# Computed density and lattice parameter a of crystals of space group P-3m1 that contain tellurium

Scope: 9 crystals of space group P-3m1 that contain tellurium. Quantities: density and lattice parameter a. All were calculated with PET-MAD-S 1.6+D3(BJ) in UPET.

| crystal | density (g/cm³) | a (Å) |
|---|---|---|
| MoTeS | 6.560 | 3.3531 |
| BTe | 5.627 | 3.5756 |
| W2TeSe3 | 9.279 | 3.3504 |
| MoTeSe | 7.265 | 3.4320 |
| Ga4Te3Se | 5.349 | 3.9918 |
| WTeSe | 9.383 | 3.4095 |
| Ga2TeSe | 5.263 | 3.9164 |
| Ga4TeSe3 | 5.167 | 3.8352 |
| Mg6Te5Se | 4.828 | 4.1153 |

Mg6Te5Se has the largest lattice parameter a in the table, at 4.1153 Å. W2TeSe3 has the smallest, at 3.3504 Å. The trend is negative. Crystals whose density is higher usually show a smaller lattice parameter a. An exception: Ga4Te3Se has a higher density than Ga4TeSe3 (5.349 g/cm³, 5.167 g/cm³), but a larger lattice parameter a (3.9918 Å, 3.8352 Å). Mean lattice parameter a: 3.9145 Å for the 3 crystals that contain gallium, 3.5393 Å for the rest.